## Formation energy and net spin moment per atom: crystals of space group P-3m1

This table holds calculated formation energy and net spin moment per atom for 8 crystals of space group P-3m1. The method is PBE, and the program is SIESTA.

\begin{tabular}{lrr}
\hline
crystal & formation energy (eV/atom) & net moment per atom (μB) \\
\hline
La3Ti2AlO9 & -3.290 & 0.1 \\
ZnCu2SiO4 & -0.982 & 0.0 \\
Al6Co3AgPt2 & -0.554 & 0.1 \\
MnCrSe2 & -0.381 & 1.9 \\
MnCrAs2 & -0.200 & 1.4 \\
Co2Ni9Pt & -0.006 & 0.8 \\
CrAuTe2 & -0.006 & 0.0 \\
FeAuTe2 & 0.220 & 0.0 \\
\hline
\end{tabular}

The formation energy ranges from −3.290 eV/atom for La3Ti2AlO9 up to 0.220 eV/atom for FeAuTe2. The formation energy and the net spin moment per atom vary here without any clear connection.